Below are elastic constant C33 and elastic constant C12 of 12 crystals that contain silver. All values were calculated in MACE with MACE-MPA-0.

```
crystal      structure  C33 (GPa)  C12 (GPa)
Rb2KCr2AgO8      P-3m1         64         29
Mn2GaAgTe4       I-42m         48         33
LiAg3O2           R-3m         72         60
Cu3AgO2           R-3m         77         68
Cu2AgPt           P4mm        148         72
InCu2AgAu2        I4mm        109         77
Al2CoAg           P3m1        195         86
GaAgO2            P3m1        203         98
InAgPt2         P4/mmm        177        116
Ag3Ir3Sb2         P4mm         98        126
CoAg           WC type        197        145
Y2AgO4          I4/mmm        229        148
```

The elastic constant C33 is highest for Y2AgO4 (229 GPa) and lowest for Mn2GaAgTe4 (48 GPa). Elastic constant C33 and elastic constant C12 tend to rise together.

Al2CoAg is an exception: its elastic constant C33 is higher than that of Ag3Ir3Sb2 (195 GPa against 98 GPa), yet its elastic constant C12 is lower (86 GPa against 126 GPa). Al2CoAg and CoAg have nearly the same elastic constant C33 (195 GPa and 197 GPa) but a clearly different elastic constant C12 (86 GPa and 145 GPa).